**Computed electron affinity and band gap of films that contain cadmium**

For 10 films that contain cadmium, the electron affinity and band gap listed in the table are results of calculations carried out with the unnamed code at the r2SCAN level. The geometries entering these calculations stem from an earlier relaxation with PBEsol.

| crystal | crystal structure | film | electron affinity (eV) | band gap (eV) |
|---|---|---|---|---|
| MgZn2CdS4(11-20) | P3m1 | 3.9 Å | 3.169 | 3.37 |
| Cd2H2BrClO2(11-20) | P3m1 | 9.2 Å | 3.856 | 3.25 |
| MgCdSeS(11-20) | P3m1 | 8.3 Å | 3.696 | 2.86 |
| Ca3CdO4(110) | P4/mmm | 9.5 Å | 1.872 | 2.39 |
| Zn3CdO4(11-20) | P3m1 | 4.9 Å | 4.366 | 1.68 |
| Zn2Cd2TeS3(11-20) | P3m1 | 10.1 Å | 3.722 | 1.63 |
| CdTe(10-10) | P3_121 | 5.2 Å | 3.943 | 1.61 |
| CdSe(10-10) | wurtzite | 11.2 Å | 4.335 | 1.59 |
| SrCaCd4Sb4(010) | C2/m | 4.7 Å | 3.133 | 1.56 |
| RbCd4As3(11-20) | R-3m | 8.9 Å | 3.837 | 0.42 |

No consistent connection between the electron affinity and the band gap emerges from these data.